Calculations with PBEsol, run in SIESTA 5.4.2, supply the formation energy and lattice parameter a of the 6 crystals of space group I-4 that contain oxygen in the table. The calculations say nothing about whether each of these crystals can be made, and some remain purely on paper.

```
crystal    formation energy (eV/atom)   a (Å)
Hf2SiGeO8                     -2.9856  4.7898
Zr2SiGeO8                     -2.9404  4.8131
KLaZrSnO6                     -2.8629  5.7120
SiGeSn2O8                     -1.8332  4.7908
BAsO4                         -1.6848  4.4722
NaAgRe2O8                     -1.5927  5.3470
```

Knowing the lattice parameter a of a crystal here tells little about its formation energy. For Hf2SiGeO8 the lattice parameter a is 4.7898 Å and for SiGeSn2O8 it is 4.7908 Å, almost the same, but the formation energy reaches -2.9856 eV/atom and -1.8332 eV/atom respectively.